# Calculated lattice parameter c, band gap, density and volume per atom of crystals of space group R-3c

For 9 crystals of space group R-3c, the lattice parameter c, band gap, density and volume per atom given here were calculated with SCAN, using VASP.

| crystal | c (Å) | band gap (eV) | density (g/cm³) | volume per atom (Å³) |
|---|---|---|---|---|
| Al2O3 | 12.9624 | 7.19 | 4.01 | 8.4 |
| LaAlO3 | 13.0847 | 4.47 | 6.55 | 10.8 |
| GaF3 | 13.1335 | 6.06 | 4.63 | 11.4 |
| Ga2O3 | 13.4726 | 3.40 | 6.43 | 9.7 |
| LuScO3 | 14.4704 | 3.47 | 6.68 | 13.3 |
| In2O3 | 14.5774 | 1.72 | 7.24 | 12.7 |
| ZnCO3 | 14.8398 | 4.35 | 4.50 | 9.3 |
| MnCO3 | 15.4567 | 2.86 | 3.77 | 10.1 |
| ZrHgS3 | 17.8326 | 0.93 | 5.70 | 22.6 |

In general, the lattice parameter c tends to be smaller where the band gap is larger, though not in every case. ZnCO3 goes against this trend. Its band gap is larger than that of Ga2O3, 4.35 eV against 3.40 eV. Yet its lattice parameter c is larger, 14.8398 Å against 13.4726 Å. The lattice parameter c is largest for ZrHgS3 and smallest for Al2O3, with values of 17.8326 Å and 12.9624 Å.